For 6 crystals of three elements, we calculated the minimum direct gap and effective electron mass with revPBE, using Elk, and the results are collected in the table below. Before these calculations, the structures had been relaxed with LDA.

```
crystal                    minimum direct gap (eV)  electron mass (mₑ)
ScPtSb (half-Heusler)                          1.1               1.163
ScPdSb (half-Heusler)                          1.3               0.806
ScNiSb (half-Heusler)                          1.4               0.810
PbZrO3 (cubic perovskite)                      2.5               0.275
HfPbO3 (cubic perovskite)                      2.5               0.270
SnPbO3 (cubic perovskite)                      3.0               0.266
```

Among these crystals, SnPbO3 has the largest minimum direct gap at 3.0 eV, while ScPtSb has the smallest at 1.1 eV. The effective electron mass and the minimum direct gap largely run against each other, so a larger effective electron mass mostly comes with a smaller minimum direct gap. An exception is ScNiSb: its effective electron mass is larger than that of ScPdSb (0.810 mₑ against 0.806 mₑ), yet its minimum direct gap is larger (1.4 eV against 1.3 eV). In the series ScNiSb 1.4 eV, ScPdSb 1.3 eV, ScPtSb 1.1 eV, where one element is replaced by the next one down its group, the minimum direct gap falls at each step. Of the entries, 3 crystals contain lead, and their mean minimum direct gap is 2.7 eV, whereas the remaining crystals average 1.3 eV.